**Results for crystals that contain phosphorus: Poisson's ratio and volume per atom**

Calculated Poisson's ratio and volume per atom for 9 crystals that contain phosphorus are tabulated here. Method: PET-MAD-S 1.6, program: UPET. Mean atomic mass comes from the formula alone, not from the calculations.

| crystal | structure | Poisson's ratio | mean atomic mass (u) | volume per atom (Å³) |
|---|---|---|---|---|
| Al3PN2 | P3m1 | 0.2783 | 23 | 13.171 |
| Li4CdP2 | R-3m | 0.2136 | 29 | 19.180 |
| GaBAsP | R3m | 0.2108 | 47 | 16.820 |
| Al4SbAs2P | Cm | 0.2575 | 51 | 23.832 |
| ZnGeAsP | I2_12_12_1 | 0.2454 | 61 | 21.256 |
| GaIn5P6 | P3m1 | 0.2890 | 69 | 24.807 |
| ZnSnAsP | I2_12_12_1 | 0.2580 | 72 | 23.947 |
| CdPbP2 | I-42d | 0.3236 | 95 | 27.014 |
| In4Sb3P | P-4m2 | 0.2937 | 107 | 32.433 |

Of all entries, CdPbP2 has the highest Poisson's ratio at 0.3236, while GaBAsP has the lowest at 0.2108. Where the volume per atom is larger, the Poisson's ratio is higher in most cases. The comparison between ZnGeAsP and Al3PN2 breaks the pattern. The volume per atom is 21.256 Å³ for ZnGeAsP and 13.171 Å³ for Al3PN2, but the Poisson's ratio of ZnGeAsP, 0.2454, is lower than the 0.2783 found for Al3PN2. Crystals that contain arsenic, 4 in all, show a mean Poisson's ratio of 0.2429. For the others the mean is 0.2796.